The table below gives the minimum optical phonon frequency and static permittivity of 13 crystals of three elements, calculated with PBEsol in the unnamed code.

```
crystal	min. optical phonon at Γ (cm⁻¹)	static relative permittivity
HfSiO4 (P-6m2)	13	3.9
LiAlS2 (I-42d)	126	6.9
Cs2ZrCl6 (Fm-3m)	44	7.1
K2HF (P4/mmm)	92	7.2
CaSeO4 (Cmcm)	46	8.1
GaCuO2 (P6_3/mmc)	52	10.5
Al5As2P3 (I-4m2)	79	10.9
YCuO2 (R-3m)	123	11.1
Al2GaP3 (P3m1)	80	11.2
SiGe5N8 (I-4)	153	11.7
NbGaF6 (R-3)	12	12.5
YClO (P4/nmm)	99	16.8
ZrIn2F6 (C2/m)	34	24.0
```

The highest minimum optical phonon frequency in the table belongs to SiGe5N8, at 153 cm⁻¹, and the lowest to NbGaF6, at 12 cm⁻¹. If you look for a link between minimum optical phonon frequency and static permittivity in these data, you will not find a clear one.